## Results for crystals that contain oxygen: mean nearest-neighbour distance and band gap

We calculated the mean nearest-neighbour distance and band gap of 10 crystals that contain oxygen with PBE. The runs were done in SIESTA. The table below collects the results. Unlike the other columns, the mean atomic mass comes from the formula.

\begin{tabular}{lrrr}
\hline
crystal & mean atomic mass (u) & mean nearest-neighbour distance (Å) & band gap (eV) \\
\hline
KNbO3 (P4mm) & 36.0 & 2.112 & 1.42 \\
LaPO4 (Cmcm) & 39.0 & 1.785 & 3.95 \\
BaLiLaHf3O9 (P3m1) & 64.2 & 2.145 & 3.31 \\
MgGe2O5 (P-1) & 31.2 & 1.858 & 2.02 \\
Ba2PbO4 (Pbam) & 78.0 & 2.388 & 0.95 \\
Bi4PClO4 (C2/m) & 96.6 & 2.452 & 0.28 \\
BaCd3O4 (Pm-3m) & 67.3 & 2.513 & 0.00 \\
Zn4CuO5 (R3m) & 40.5 & 1.992 & 0.00 \\
VRuO4 (Cmmm) & 36.0 & 1.919 & 0.00 \\
LaInO3 (R-3c) & 60.3 & 2.222 & 2.70 \\
\hline
\end{tabular}

BaCd3O4 has the largest mean nearest-neighbour distance in the table, at 2.513 Å. LaPO4 has the smallest, at 1.785 Å. In most cases, the crystals with a higher mean atomic mass also have a larger mean nearest-neighbour distance. LaPO4 and KNbO3 run against this trend. LaPO4 has the higher mean atomic mass (39.0 u against 36.0 u). Yet its mean nearest-neighbour distance is smaller (1.785 Å against 2.112 Å).